Calculated maximum gap near the Fermi level, change in volume per atom and distance to the site's neighbours of point defects in crystals that contain titanium

The table lists the maximum gap near the Fermi level, change in volume per atom and distance to the site's neighbours of 8 point defects in crystals that contain titanium, calculated with r2SCAN in the unnamed plane-wave code.

| crystal | crystal structure | defect | max. gap near the Fermi level (eV) | change in volume (%) | mean distance to neighbours (Å) |
|---|---|---|---|---|---|
| TiO2 | Pnma | 25% Sb | 2.902 | 5.511 | 2.01 |
| Li2TiF6 | P4_2/mnm | Bi-doped, cell of 36 atoms | 2.070 | 4.436 | 2.12 |
| SrTiO3 | cubic perovskite | Ge-doped, cell of 40 atoms | 2.313 | -0.995 | 1.91 |
| ZrHfTi2O8 | Cmm2 | Bi-doped, cell of 48 atoms | 1.374 | 1.380 | 2.19 |
| Sr2Ti3O8 | C2/m | In-doped, cell of 26 atoms | 2.311 | 3.614 | 2.18 |
| TiAl2O5 | Cmcm | S-doped, cell of 48 atoms | 2.777 | 4.584 | 2.25 |
| ZrHf2TiO8 | I-4 | Sc-doped, cell of 24 atoms | 3.795 | 0.145 | 2.23 |
| Ti3SnO8 | Immm | 3.12% N | 1.564 | 0.723 | 2.05 |

Across this table, the maximum gap near the Fermi level gives no clear guide to the distance to the site's neighbours. At 3.795 eV, the maximum gap near the Fermi level of Sc-doped ZrHf2TiO8 is the largest in the table. That of Bi-doped ZrHfTi2O8, 1.374 eV, is the smallest.